**Band gap and maximum atomic spin moment for a set of crystals of space group C2/m that contain oxygen**

For 11 crystals of space group C2/m that contain oxygen I calculated the band gap and maximum atomic spin moment with LDA, running the calculations in CP2K. The table lists the results. The geometries were relaxed with PBEsol in a separate step before I ran these calculations.

| crystal | band gap (eV) | max. spin moment of an atom (μB) |
|---|---|---|
| V2MnO6 | 0.4 | 4.36 |
| La2AlFeO6 | 0.6 | 4.08 |
| Mn3Cd3O8 | 0.0 | 3.84 |
| La2MnAlO6 | 0.0 | 3.72 |
| V2FeO6 | 0.0 | 3.69 |
| NaCrO2 | 1.4 | 2.89 |
| Ca2Ti2MnO8 | 1.9 | 2.87 |
| CuCrO2 | 1.1 | 2.84 |
| CrAgO2 | 0.7 | 2.82 |
| NaVO2 | 0.0 | 1.64 |
| V2NiO6 | 0.3 | 1.43 |

Ca2Ti2MnO8 and CuCrO2 show how far apart the band gap can be at nearly equal maximum atomic spin moment: 2.87 μB and 2.84 μB for the maximum atomic spin moment, 1.9 eV and 1.1 eV for the band gap. Across this table, the band gap shows no clear dependence on the maximum atomic spin moment.

Some of the crystals in this data set exist only on paper, and calculations like these do not show which of them can be made.